### Table of net spin moment per atom, density of states near the Fermi level and surface energy for films with (10-11) faces

For 12 films with (10-11) faces, the net spin moment per atom, density of states near the Fermi level and surface energy were calculated with PBEsol using VASP, and the results are collected below.

| crystal | crystal structure | film | net moment per atom (μB) | DOS within 0.2 eV of the Fermi level (states/eV per atom) | surface energy (J/m²) |
|---|---|---|---|---|---|
| Co6Ir(10-11) | R-3 | 4.2 Å | 1.60 | 1.4 | 2.915 |
| Fe2Ni3(10-11) | R-3m | 8.5 Å | 1.45 | 1.1 | 2.739 |
| Co2Ni2Cu(10-11) | R-3m | 6.4 Å | 0.96 | 1.3 | 2.645 |
| FeNi(10-11) | R-3m | 6.4 Å | 1.69 | 1.1 | 2.584 |
| CoRh(10-11) | R-3m | 6.7 Å | 0.96 | 1.5 | 2.519 |
| Ni(10-11) | R-3m | 10.5 Å | 0.65 | 1.8 | 2.379 |
| Ni2Pt(10-11) | P-3m1 | 8.5 Å | 0.56 | 1.6 | 2.374 |
| FeNi2Pt2(10-11) | R-3m | 6.9 Å | 0.88 | 1.5 | 2.307 |
| Ni4Pd(10-11) | R-3m | 6.6 Å | 0.61 | 1.7 | 2.294 |
| AlGaFe3(10-11) | R-3m | 4.2 Å | 1.24 | 0.9 | 2.059 |
| CrB2(10-11) | P6/mmm | 7.7 Å | 0.09 | 0.6 | 1.565 |
| Ni3Au2(10-11) | R-3m | 4.7 Å | 0.36 | 1.6 | 1.529 |

Across the table, a larger net spin moment per atom and a higher surface energy generally occur together. Exceptions exist. One is AlGaFe3(10-11), whose net spin moment per atom of 1.24 μB is larger than the 0.65 μB of Ni(10-11), while its surface energy of 2.059 J/m² is lower than the 2.379 J/m² of Ni(10-11).